# Volume per atom, band gap, density of states near the Fermi level and density in crystals of space group R3m

We use the unnamed code to calculate, with HSE06, the volume per atom, band gap, density of states near the Fermi level and density of 10 crystals of space group R3m. The table collects the results.

| crystal | volume per atom (Å³) | band gap (eV) | DOS within 0.2 eV of the Fermi level (states/eV per atom) | density (g/cm³) |
|---|---|---|---|---|
| Nb2GaC | 14.25 | 0.0 | 0.332 | 7.8 |
| ZrTiCN | 11.02 | 0.0 | 0.232 | 6.2 |
| GaMo2C | 13.00 | 0.0 | 0.356 | 8.7 |
| HgO | 17.54 | 0.0 | 0.045 | 10.3 |
| CuGeAsSe | 21.93 | 0.0 | 0.032 | 5.5 |
| Ta2GaC | 14.13 | 0.0 | 0.295 | 13.0 |
| Ga5As2PN2 | 17.50 | 0.0 | 0.050 | 5.3 |
| V2GaC | 11.53 | 0.0 | 0.415 | 6.6 |
| In5As2PN2 | 22.26 | 0.0 | 0.085 | 5.8 |
| TiVCN | 9.05 | 0.0 | 0.296 | 5.7 |

The volume per atom ranges from 9.05 Å³ for TiVCN to 22.26 Å³ for In5As2PN2. On the whole, the crystals with the higher density of states near the Fermi level have the smaller volume per atom. The tendency fails for Nb2GaC against ZrTiCN: the density of states near the Fermi level of Nb2GaC is higher (0.332 states/eV per atom versus 0.232 states/eV per atom), and still its volume per atom is larger (14.25 Å³ versus 11.02 Å³).